Crystals of three elements: calculated static permittivity, refractive index and maximum zone-centre phonon frequency without LO shift

The static permittivity, refractive index and maximum zone-centre phonon frequency without LO shift of 8 crystals of three elements were calculated with PBE in the unnamed code, and the results are collected in the following table.

| crystal | static relative permittivity | long-wavelength refractive index | max. phonon at Γ, no LO shift (cm⁻¹) |
|---|---|---|---|
| Cs2SiF6 (Fm-3m) | 6.00 | 1.401 | 678.50 |
| ScPS4 (I-4) | 9.30 | 2.343 | 517.12 |
| YGa3N4 (Cm) | 12.95 | 2.607 | 665.49 |
| SiGeO4 (Cmmm) | 13.64 | 1.994 | 845.96 |
| Mg2ZnO3 (P-3m1) | 16.27 | 1.953 | 595.75 |
| ZrSi2N4 (I-42d) | 21.58 | 2.613 | 880.71 |
| ScAl3N4 (Pm-3m) | 38.22 | 2.571 | 687.02 |
| Sc2InN3 (Immm) | 50.07 | 3.090 | 531.01 |

The maximum zone-centre phonon frequency without LO shift is highest for ZrSi2N4, at 880.71 cm⁻¹, and lowest for ScPS4, at 517.12 cm⁻¹. No clear connection between the maximum zone-centre phonon frequency without LO shift and the static permittivity can be read from these values. Although the maximum zone-centre phonon frequency without LO shift of Cs2SiF6 (678.50 cm⁻¹) is close to that of ScAl3N4 (687.02 cm⁻¹), the two crystals differ clearly in static permittivity, with 6.00 and 38.22. If we split the table, the 3 crystals that contain silicon come to a mean maximum zone-centre phonon frequency without LO shift of 801.72 cm⁻¹, and the remaining ones to 599.28 cm⁻¹.